Calculated values, PET-MAD-S 1.6 in UPET: c-axis lattice thermal conductivity at 300 K and density for 6 crystals that contain sodium, one row per crystal.

```
crystal	structure	c-axis lattice thermal conductivity at 300 K (W/(m K))	density (g/cm³)
NaYSe2	R-3m	2.0	4.38
NaNbSe2	P6_3/mmc	4.3	5.56
NaNbS2	P6_3/mmc	4.8	4.18
NaAlO2	P4_12_12	6.4	2.74
Na2O	rutile	9.6	2.10
NaNbO2	P6_3/mmc	9.9	5.61
```

Of all rows, NaNbO2 shows the highest c-axis lattice thermal conductivity at 300 K, at 9.9 W/(m K). The lowest c-axis lattice thermal conductivity at 300 K belongs to NaYSe2, at 2.0 W/(m K). I checked whether the c-axis lattice thermal conductivity at 300 K tracks the density, and in this set it does not in any clear way. Going down the group in the series NaNbO2 9.9 W/(m K), NaNbS2 4.8 W/(m K), NaNbSe2 4.3 W/(m K), the c-axis lattice thermal conductivity at 300 K falls at each step.